On the formation energy and mean nearest-neighbour distance of crystals of space group I4/mmm

The table below lists the formation energy and mean nearest-neighbour distance of 10 crystals of space group I4/mmm, as calculated with PBEsol in VASP 6.6.1. The mean atomic mass did not come from the calculations. It was obtained directly from the formula of each crystal.

```
crystal      formation energy (eV/atom)  mean atomic mass (u)  mean nearest-neighbour distance (Å)
Na2SrTa2Te7                     -0.3660                115.72                               2.8653
Y2CuS4                          -1.3747                 52.80                               2.4441
InCo4Sn2Sb                       0.3342                 88.72                               2.5172
NbAl3                           -0.4311                 43.46                               2.7034
LiAg2BN2                         0.1733                 43.58                               1.9209
La2AuO4                         -2.5617                 76.97                               2.2546
ZrTa7C8                         -0.7045                 90.87                               2.2173
Cu8Ru                            0.1382                 67.72                               2.5154
CePd2Si2                        -0.9360                 81.83                               2.5460
ZrMo2Si2                        -0.4184                 67.86                               2.5004
```

The highest formation energy in the table was that of InCo4Sn2Sb (0.3342 eV/atom), and the lowest was that of La2AuO4 (-2.5617 eV/atom). Across these crystals, the formation energy varied without any evident pattern with respect to the mean nearest-neighbour distance. With almost the same mean nearest-neighbour distance (2.5172 Å against 2.5460 Å), InCo4Sn2Sb and CePd2Si2 still differed markedly in formation energy (0.3342 eV/atom against -0.9360 eV/atom).